Mean nearest-neighbour distance and surface energy of films that contain sulfur

The table lists the mean nearest-neighbour distance and surface energy of 10 films that contain sulfur, as calculated with PET-OMat-S in UPET 0.3.1.

\begin{tabular}{lrrrr}
\hline
crystal & crystal structure & film & mean nearest-neighbour distance (Å) & surface energy (J/m²) \\
\hline
TaTlS3(010) & Pnma & 5.3 Å & 2.3954 & 0.3 \\
SnS2(001) & Fd-3m & 10.4 Å & 2.5459 & 0.3 \\
Pb4Se3S(110) & P4/mmm & 6.0 Å & 2.7920 & 0.1 \\
LiZnPS4(100) & I-4 & 14.3 Å & 2.1435 & 0.2 \\
SnPbSeS(11-20) & R3m & 8.5 Å & 2.7205 & 0.2 \\
Sr2SeS(110) & P4/mmm & 15.5 Å & 3.0453 & 0.3 \\
Nb2S5(100) & C2 & 11.7 Å & 2.2862 & 0.1 \\
ScS(110) & rock salt & 10.9 Å & 2.5482 & 0.9 \\
FeS2(001) & Pnnm & 5.1 Å & 2.1132 & 1.2 \\
AlAgHg2S4(100) & I-42m & 14.4 Å & 2.3573 & 0.3 \\
\hline
\end{tabular}

The surface energy shows no clear dependence on the mean nearest-neighbour distance among these crystals. Among the crystals listed, Sr2SeS(110) has the largest mean nearest-neighbour distance, at 3.0453 Å, and FeS2(001) the smallest, at 2.1132 Å.